Data on crystals of space group Fm-3m: formation energy and mean nearest-neighbour distance

Calculations with PBEsol in VASP provided the formation energy and mean nearest-neighbour distance for the 17 crystals of space group Fm-3m in the following table. The mean atomic mass is not a result of the calculations but follows directly from the formula.

```
crystal,formation energy (eV/atom),mean atomic mass (u),mean nearest-neighbour distance (Å)
Li3WF6,-2.156,32,2.1018
Ca2ZrTiO6,-3.218,32,2.1147
SrPb2TeO6,-1.528,73,2.1748
RbKCu2F6,-2.099,37,2.1822
AgPt7,-0.008,184,2.7752
BaBiO3,-1.890,79,2.3310
Li3WCl6,-1.059,42,2.5766
Cs2TeBr6,-1.258,97,2.9603
Ba2ZnWSe6,-0.867,100,2.7089
Ba6GeSnO2,-1.444,105,2.8956
BaLaNi2S6,-1.016,59,2.4500
Ba2SiGeO6,-2.495,47,2.0461
K2AgWI6,-0.598,113,3.0092
La2CrNiO6,-2.550,48,2.0535
Ba2YRuO6,-2.562,56,2.1745
PdPt3,0.080,173,2.6922
GeAsO3,-0.828,39,2.0385
```

Where the mean atomic mass is higher, the mean nearest-neighbour distance is in most cases larger too. For SrPb2TeO6 and Li3WCl6, the tendency is reversed. Although SrPb2TeO6 has the higher mean atomic mass (73 u against 42 u), its mean nearest-neighbour distance of 2.1748 Å is smaller than that of Li3WCl6, 2.5766 Å. At 3.0092 Å, the mean nearest-neighbour distance of K2AgWI6 is the largest in the table, while GeAsO3 has the smallest, 2.0385 Å.